The table below lists the density and volume per atom of 8 crystals that contain tungsten, as calculated with PBEsol in VASP. The mean atomic mass in the table is not a calculated result but follows from the chemical formula.

| crystal | structure | density (g/cm³) | mean atomic mass (u) | volume per atom (Å³) |
|---|---|---|---|---|
| W2N | P-3m1 | 16.00 | 127 | 13.20 |
| W3N4 | Pm-3m | 13.75 | 87 | 10.48 |
| WS | CsCl type | 13.55 | 108 | 13.23 |
| WSb | NiAs type | 12.01 | 153 | 21.13 |
| WSnO5 | P4/mmm | 9.07 | 55 | 10.01 |
| WS2 | Pnnm | 8.39 | 83 | 16.35 |
| WSe3 | ReO3 type | 5.97 | 105 | 29.26 |
| WS3 | ReO3 type | 4.65 | 70 | 24.99 |

The smallest volume per atom was calculated for WSnO5, 10.01 Å³, whereas WSe3 reaches the largest volume per atom in the set, 29.26 Å³. In general, the volume per atom is smaller where the density is higher.

A counterexample is W2N, whose density (16.00 g/cm³) is higher than that of WSnO5 (9.07 g/cm³) but whose volume per atom (13.20 Å³) is larger than the value for WSnO5 (10.01 Å³). W2N is denser than WSnO5 despite a larger volume per atom. This follows from the heavier atoms of W2N, with a mean atomic mass of 127 u against 55 u.